## Calculated formation energy and maximum atomic spin moment of crystals that contain fluorine

The table lists 9 crystals that contain fluorine with their formation energy and maximum atomic spin moment. All values were calculated with PBE+U in VASP.

| crystal | formation energy (eV/atom) | max. spin moment of an atom (μB) |
|---|---|---|
| NaVCoF6 (P321) | -2.87 | 2.8 |
| Ba2CoO3F (Cmme) | -2.69 | 2.9 |
| Na6Ti2VF18 (P-3m1) | -3.35 | 1.0 |
| Cr3TlF10 (Fm-3m) | -2.49 | 3.0 |
| Cs3V2O2F7 (C2/c) | -3.02 | 1.1 |
| Cs4SrNi3F12 (R-3m) | -2.92 | 1.8 |
| MgCdFeF6 (C2/c) | -2.96 | 3.8 |
| VCuPbF7 (C2) | -2.62 | 1.9 |
| Cs3Mg2MnF9 (P6_3/mmc) | -3.34 | 4.7 |

No clear link between the formation energy and the maximum atomic spin moment appears in these results. The 3 crystals that contain caesium have a mean formation energy of -3.09 eV/atom. The others have a mean of -2.83 eV/atom.